**Calculated maximum zone-centre phonon frequency without LO shift, refractive index, effective electron mass and birefringence for crystals of four elements**

In this example, the unnamed code and r2SCAN+D3(BJ)-ATM were used to calculate the maximum zone-centre phonon frequency without LO shift, refractive index, effective electron mass and birefringence for 9 crystals of four elements, and the results are collected in the table below.

| crystal | max. phonon at Γ, no LO shift (cm⁻¹) | long-wavelength refractive index | electron mass (mₑ) | birefringence, extraordinary less ordinary index |
|---|---|---|---|---|
| CaGaAsO (P6_3mc) | 646.52 | 2.62 | 0.289 | −0.566 |
| ZnCdC2O6 (R-3) | 1412.80 | 1.79 | 0.718 | −0.224 |
| CaZnC2O6 (R-3) | 1429.51 | 1.71 | 1.014 | −0.200 |
| YV2GaO8 (I-4) | 858.46 | 2.32 | 3.531 | −0.183 |
| KLiNb2O6 (R3m) | 934.01 | 2.16 | 0.861 | −0.118 |
| Zn2SiSnO6 (R3) | 779.94 | 2.01 | 0.276 | −0.033 |
| Ca2PH3O6 (P-62m) | 3875.48 | 1.73 | 0.585 | −0.008 |
| Sr2HfSiO6 (Fm-3m) | 870.29 | 1.98 | 0.728 | 0.000 |
| Sr2ScNbO6 (Fm-3m) | 867.73 | 2.12 | 0.618 | 0.000 |

Looking down the column, Ca2PH3O6 has the highest maximum zone-centre phonon frequency without LO shift in the table (3875.48 cm⁻¹), while CaGaAsO has the lowest (646.52 cm⁻¹). One trend stands out: when the refractive index is higher, the maximum zone-centre phonon frequency without LO shift is in most cases lower. Not every pair follows it. Compare KLiNb2O6 and Zn2SiSnO6: the refractive index of KLiNb2O6 is 2.16, that of Zn2SiSnO6 is 2.01, but for the maximum zone-centre phonon frequency without LO shift we find 934.01 cm⁻¹ for KLiNb2O6 and 779.94 cm⁻¹ for Zn2SiSnO6, so the maximum zone-centre phonon frequency without LO shift of KLiNb2O6 is higher. Compare CaZnC2O6 and Ca2PH3O6: their refractive index is nearly the same (1.71 and 1.73), but their maximum zone-centre phonon frequency without LO shift differs clearly (1429.51 cm⁻¹ and 3875.48 cm⁻¹). The 3 crystals that contain calcium have a mean maximum zone-centre phonon frequency without LO shift of 1983.84 cm⁻¹. For the others, the mean is 953.87 cm⁻¹.